# Crystals with the half-Heusler structure compared by longitudinal speed of sound, elastic constant C12, elastic constant C11 and minimum direct gap

For 10 crystals with the half-Heusler structure, the table gives longitudinal speed of sound, elastic constant C12, elastic constant C11 and minimum direct gap. Everything in it was computed with PBEsol in VASP 6.6.1.

```
crystal  longitudinal speed of sound (km/s)  C12 (GPa)  C11 (GPa)  minimum direct gap (eV)
NaSrP                                 4.686      17.91         69                      1.8
LiMgSb                                4.600      24.20         69                      1.7
LiMgAs                                5.716      25.24         97                      1.7
ScNiAs                                6.067      82.61        222                      1.3
TiPdSn                                5.091     106.13        189                      1.2
LuNiP                                 4.753      84.58        223                      1.2
TaInPt                                4.446     137.98        255                      1.0
HfRhP                                 5.090     154.30        238                      1.0
LiZnSb                                4.093      32.79         77                      0.8
NbTlPt                                4.198     131.86        226                      0.7
```

The largest minimum direct gap here belongs to NaSrP, at 1.8 eV. The smallest minimum direct gap belongs to NbTlPt, at 0.7 eV. The minimum direct gap and the elastic constant C12 tend to move in opposite directions here. Where the minimum direct gap is larger, the elastic constant C12 is usually lower. It doesn't hold for TiPdSn and LiZnSb. With 1.2 eV against 0.8 eV, TiPdSn has the larger minimum direct gap of the two, yet its elastic constant C12 (106.13 GPa) is higher than that of LiZnSb (32.79 GPa).